**Computed longitudinal speed of sound and mean nearest-neighbour distance of selected crystals that contain arsenic**

For 6 crystals that contain arsenic, the longitudinal speed of sound and mean nearest-neighbour distance were calculated with r2SCAN+D3(BJ), using VASP 6.6.1, and are summarised in the table.

```
crystal     structure  longitudinal speed of sound (km/s)  mean nearest-neighbour distance (Å)
AlAs             Pa-3                                5.97                                2.403
Al3BSb2As2       Amm2                                5.52                                2.368
Ga3As2P          Imm2                                5.48                                2.381
GaInAs2          P3m1                                4.49                                2.494
CdSnAs2         I-42d                                4.04                                2.620
CdSnAs2         P-4m2                                4.03                                2.624
```

Values of the mean nearest-neighbour distance range from 2.368 Å for Al3BSb2As2 to 2.624 Å for CdSnAs2 (P-4m2). A larger mean nearest-neighbour distance mostly goes with a lower longitudinal speed of sound. One departure from this is found for AlAs compared with Al3BSb2As2. The mean nearest-neighbour distance is larger for AlAs (2.403 Å against 2.368 Å), but the longitudinal speed of sound is higher (5.97 km/s against 5.52 km/s).